# Results for crystals of two elements: density and volume per atom

For 9 crystals of two elements, we calculated the density and volume per atom with BP86, using GPAW. The results are collected in the table. You do not need a calculation for the mean atomic mass: it is determined by the formula alone.

```
crystal  structure  density (g/cm³)  volume per atom (Å³)  mean atomic mass (u)
SrAl4       I4/mmm              2.9                 22.64                    39
SiC         P6_3mc              3.1                 10.60                    20
TaS2     CdI2 type              6.4                 21.15                    82
SiC       wurtzite              3.1                 10.61                    20
MoTe2     P6_3/mmc              7.0                 27.92                   117
InAs      wurtzite              5.3                 29.69                    95
RuB2          Pmmn              7.5                  9.08                    41
AlN       wurtzite              3.2                 10.70                    20
CdS       wurtzite              4.6                 26.02                    72
```

The largest volume per atom in the table belongs to InAs and the smallest volume per atom to RuB2. On the whole, the mean atomic mass rises with the volume per atom: where the volume per atom is larger, the mean atomic mass is mostly higher too. One exception is AlN, whose volume per atom of 10.70 Å³ is larger than the 9.08 Å³ of RuB2, whilst its mean atomic mass, 20 u, is lower than 41 u.